Listed below are 8 crystals that contain palladium with their density of states near the Fermi level, formation energy and density. All values were calculated with SCAN+rVV10 in VASP.

```
crystal           DOS within 0.2 eV of the Fermi level (states/eV per atom)  formation energy (eV/atom)  density (g/cm³)
PdRh2 (Immm)                                                            1.6                      0.0860            12.48
NiAuPdSn (P3m1)                                                         0.5                     -0.0792            11.37
FeNiPd2 (P2/m)                                                          0.6                     -0.0817            10.30
AgPd2Sn (P4/mmm)                                                        0.6                     -0.3150            11.02
AuPd2Sn (P4/mmm)                                                        0.6                     -0.3353            13.28
GaPd5P (P4/mmm)                                                         0.1                     -0.5989            10.35
Pd2Si (P-62m)                                                           0.2                     -0.7712             9.67
TiPdSi (P-62m)                                                          0.5                     -0.9099             6.97
```

Where the density is higher, the formation energy is mostly higher too. Against this tendency, AuPd2Sn has a higher density than NiAuPdSn (13.28 g/cm³ against 11.37 g/cm³) and still a lower formation energy (-0.3353 eV/atom against -0.0792 eV/atom).